Density, minimum optical phonon frequency and effective hole mass for a set of crystals that contain oxygen

Given below are density, minimum optical phonon frequency and effective hole mass of 6 crystals that contain oxygen, as calculated with PBEsol using VASP.

| crystal | structure | density (g/cm³) | min. optical phonon at Γ (cm⁻¹) | hole mass (mₑ) |
|---|---|---|---|---|
| KAs4BrO6 | P6/mmm | 3.952 | 26.32 | 1.01 |
| Ge2SnO6 | C2/c | 4.973 | 62.53 | 2.76 |
| Ag2HIO | Pnma | 5.945 | -35.65 | 1.48 |
| BaSrTiSnO6 | F-43m | 6.226 | -65.21 | 1.06 |
| Cu2WO4 | spinel | 7.868 | 14.18 | 2.50 |
| ZrTiPb2O6 | Fm-3m | 8.251 | -140.93 | 0.44 |

ZrTiPb2O6 has the highest density in the table, at 8.251 g/cm³. KAs4BrO6 has the lowest, at 3.952 g/cm³. A tendency is seen: as the density rises, the minimum optical phonon frequency mostly falls. Compare Ge2SnO6 (density 4.973 g/cm³, minimum optical phonon frequency 62.53 cm⁻¹) with KAs4BrO6 (density 3.952 g/cm³, minimum optical phonon frequency 26.32 cm⁻¹). Ge2SnO6 has the higher density, yet the higher minimum optical phonon frequency. Any frequency given as negative is imaginary. The presence of such a mode indicates that the structure is unstable in this form.